### Computed defect formation energy and outward shift of the neighbours for gallium vacancies in crystals that contain selenium

For 10 gallium vacancies in crystals that contain selenium, the following table gives the defect formation energy and outward shift of the neighbours as calculated with PBE+D3(BJ) in GPAW.

```
crystal	crystal structure	defect	defect formation energy (eV)	mean outward shift of neighbours (Å)
Ga2SeS	P-3m1	Ga vacancy (next to 1 Ga and 3 Se), cell of 31 atoms	2.917	0.18
GaInSeS	P-6m2	Ga vacancy, cell of 31 atoms	3.009	0.04
Ga3InSe4	P3m1	Ga vacancy (site 1 of 3), −1% biaxial strain in the (0001) plane, cell of 31 atoms	2.492	-0.47
GaInTeSe	P3m1	Ga vacancy (next to 1 Ga and 3 Se), cell of 31 atoms	2.084	-0.47
Ga2In2SeS3	P3m1	Ga vacancy (site 2 of 2), cell of 31 atoms	2.582	-0.54
GaIn3Se4	P3m1	Ga vacancy (site 2 of 2), cell of 47 atoms	2.055	-0.56
GaInSe2	R3m	Ga vacancy, cell of 27 atoms	2.053	-0.56
Ga2In2Se3S	P3m1	Ga vacancy (site 2 of 2), cell of 31 atoms	2.363	-0.57
Ga4Te2SeS	P3m1	Ga vacancy (site 1 of 4), cell of 31 atoms	1.839	-0.58
Ga8TeSe7	P3m1	Ga vacancy (site 7 of 8), cell of 47 atoms	2.478	-0.62
```

As a rule of thumb, the outward shift of the neighbours tends to be larger where the defect formation energy is higher. There are exceptions. Not all crystals follow this pattern. The defect formation energy is higher for the Ga vacancy in Ga8TeSe7 (2.478 eV) than for the Ga vacancy in GaInSe2 (2.053 eV), whereas the outward shift of the neighbours of the Ga vacancy in Ga8TeSe7 (-0.62 Å) is smaller than that of the Ga vacancy in GaInSe2 (-0.56 Å). The mean defect formation energy is 2.134 eV among the 3 crystals that contain tellurium, compared with 2.496 eV among the rest. Each defect is neutral, and its energy assumes that atoms are exchanged with the pure elements.